**Lattice parameter a and lattice parameter b of crystals of space group I2_12_12_1 that contain tin from calculation**

In the following table you will find 12 crystals of space group I2_12_12_1 that contain tin together with their lattice parameter a and lattice parameter b. All of these numbers were calculated with PET-OMat-S in UPET.

| crystal | a (Å) | b (Å) |
|---|---|---|
| GeSn2Pb | 6.5496 | 6.5437 |
| GeSn | 6.2261 | 6.2183 |
| SiGeSn2 | 6.1333 | 6.1384 |
| MgSnSbP | 6.1266 | 6.3409 |
| CdSnAsP | 6.0591 | 6.1380 |
| SiSn | 6.0576 | 6.0509 |
| MgSnBiP | 6.0401 | 6.4227 |
| MgSnAsP | 6.0018 | 6.0762 |
| SiGe2Sn | 5.9167 | 5.9219 |
| GeSn2C | 5.6437 | 5.7620 |
| ZnSnTeC | 5.3677 | 5.5047 |
| SiGe2SnC4 | 4.6709 | 4.6788 |

Of all the crystals here, GeSn2Pb has the largest lattice parameter a (6.5496 Å), while SiGe2SnC4 has the smallest (4.6709 Å). As a tendency, the lattice parameter b and the lattice parameter a rise together in this table. The tendency does not hold for MgSnBiP and SiGeSn2. The lattice parameter b of MgSnBiP is 6.4227 Å and that of SiGeSn2 is 6.1384 Å, but the lattice parameter a of MgSnBiP, 6.0401 Å, is smaller than the 6.1333 Å of SiGeSn2.